## Calculated mean nearest-neighbour distance and elastic constant C33 of crystals of four elements

Listed are 16 crystals of four elements with their mean nearest-neighbour distance and elastic constant C33, as calculated by PBE in VASP 6.6.1.

```
crystal      structure  mean nearest-neighbour distance (Å)  C33 (GPa)
Al2GaB2N5          R3m                                1.713        592
ScAl2GaN4         P4mm                                2.022        351
YScAl2O6         P-3m1                                1.937        281
Hf2Sn2PI          P4mm                                2.880        191
MnAlCoCu          P4mm                                2.516        175
Li3LaAsP          P3m1                                2.665        118
Zn4CdTeS4          R3m                                2.407        113
SrZnAlSi2         P3m1                                2.658         91
MgGeSeS            R3m                                2.680         88
ZnCd2HgSe4        P3m1                                2.616         83
Mg2BeCd2Te5        R3m                                2.720         71
LiPtClO6          P312                                1.843         71
MgHgTeSe          P3m1                                2.719         60
LiAgBrCl        P4/mmm                                2.797         56
Sr2TlAsI2        P-6m2                                3.345         44
CsBaBr2Cl       P4/mmm                                3.352         41
```

Values of the elastic constant C33 range from 41 GPa for CsBaBr2Cl to 592 GPa for Al2GaB2N5. On the whole, the elastic constant C33 is lower where the mean nearest-neighbour distance is larger, although the tendency is not strict. An exception is seen for Hf2Sn2PI and LiPtClO6: Hf2Sn2PI has the larger mean nearest-neighbour distance of the two (2.880 Å against 1.843 Å), yet its elastic constant C33 is higher (191 GPa against 71 GPa).